## Calculated bulk modulus, Poisson's ratio and volume per atom for crystals that contain arsenic

For 13 crystals that contain arsenic, the table reports the bulk modulus, Poisson's ratio and volume per atom, computed at the GFN1-xTB level in tblite.

\begin{tabular}{lrrrr}
\hline
crystal & structure & bulk modulus (GPa) & Poisson's ratio & volume per atom (Å³) \\
\hline
AlGa2As3 & I-4m2 & 59 & 0.2911 & 23.22 \\
GaIn4AsP4 & R3m & 66 & 0.3361 & 25.81 \\
In8As5P3 & P2 & 58 & 0.3609 & 27.44 \\
Al2GaAsP2 & I-4m2 & 68 & 0.2825 & 21.79 \\
B4SbAs2P & R3m & 150 & 0.1954 & 13.60 \\
Al2AsP & I-42d & 69 & 0.2888 & 21.45 \\
Al2Ga3InAs6 & C222 & 51 & 0.2983 & 23.29 \\
Ga4InAs4P & I-4 & 62 & 0.2983 & 23.87 \\
Al5B2As5P2 & R3m & 85 & 0.3729 & 19.11 \\
Al6GaAs6N & Cm & 66 & 0.3061 & 20.13 \\
In2AsP & R3m & 60 & 0.3541 & 27.24 \\
Ga2In3As4P & R3m & 60 & 0.3698 & 25.35 \\
Al5InAs4P2 & Pmm2 & 68 & 0.3322 & 22.23 \\
\hline
\end{tabular}

B4SbAs2P shows the highest bulk modulus in the set, 150 GPa, while Al2Ga3InAs6 shows the lowest, 51 GPa. A higher bulk modulus goes, for most of the crystals, with a smaller volume per atom. GaIn4AsP4 and AlGa2As3 run against the tendency: with a bulk modulus of 66 GPa against 59 GPa, GaIn4AsP4 has the higher bulk modulus, whereas its volume per atom, 25.81 Å³ against 23.22 Å³, is larger. A second departure from the tendency appears in the comparison of In2AsP with Al2Ga3InAs6. Here In2AsP has the higher bulk modulus (60 GPa versus 51 GPa), whereas its volume per atom, 27.24 Å³, is larger than the 23.29 Å³ computed for Al2Ga3InAs6. For the 7 crystals that contain indium, the bulk modulus averages 61 GPa. The other crystals average 83 GPa.